The table below lists the maximum atomic spin moments of 14 crystals that contain iron, as calculated with r2SCAN in VASP 6.6.1. All structures used here were previously relaxed with PBE+U. While the other quantities are calculated, the mean atomic mass is fixed by the chemical formula.

<table>
<tr><th>crystal</th><th>mean atomic mass (u)</th><th>max. spin moment of an atom (μB)</th></tr>
<tr><td>BaFeCoF7 (C2)</td><td>39</td><td>4.2</td></tr>
<tr><td>RbFeAsO4 (Pna2_1)</td><td>40</td><td>3.6</td></tr>
<tr><td>KBa2Fe3O6 (Fmmm)</td><td>48</td><td>3.5</td></tr>
<tr><td>Fe2As3O10 (P2_1/m)</td><td>33</td><td>4.0</td></tr>
<tr><td>NaTl2FeF6 (Fm-3m)</td><td>60</td><td>4.3</td></tr>
<tr><td>Cs2Rb3Fe3O6 (I-42d)</td><td>56</td><td>3.8</td></tr>
<tr><td>K2InFeF6 (Fm-3m)</td><td>36</td><td>4.2</td></tr>
<tr><td>Cs4CaFe3F12 (R-3m)</td><td>48</td><td>3.7</td></tr>
<tr><td>Y2CrFeO6 (P2_1/c)</td><td>38</td><td>4.1</td></tr>
<tr><td>FeAg4F7 (F-43m)</td><td>52</td><td>4.2</td></tr>
<tr><td>BaMnFeO4 (Cmc2_1)</td><td>45</td><td>3.9</td></tr>
<tr><td>Rb2Fe3AgF12 (C2/m)</td><td>37</td><td>4.3</td></tr>
<tr><td>Mn3Fe4PbO12 (Immm)</td><td>39</td><td>4.0</td></tr>
<tr><td>V2Fe2O7 (Fdd2)</td><td>30</td><td>3.7</td></tr>
</table>

The values of the maximum atomic spin moment and of the mean atomic mass appear largely unrelated in the present selection.